We calculated the lattice parameter a and effective electron mass for 6 crystals of space group Pm-3m that contain hydrogen using LDA in SIESTA, and the results are gathered in the table.

| crystal | a (Å) | electron mass (mₑ) |
|---|---|---|
| Mg3H3N | 4.18 | 0.3 |
| Mg3PH3 | 4.76 | 0.3 |
| Mg3AsH3 | 4.87 | 0.2 |
| Na4H3Cl | 5.07 | 0.4 |
| Mg3SbH3 | 5.18 | 0.2 |
| Na4H3I | 5.53 | 0.4 |

The lattice parameter a spans a range from 4.18 Å for Mg3H3N up to 5.53 Å for Na4H3I, which mark the smallest and largest values in the set. Within this table, the effective electron mass and the lattice parameter a look unrelated.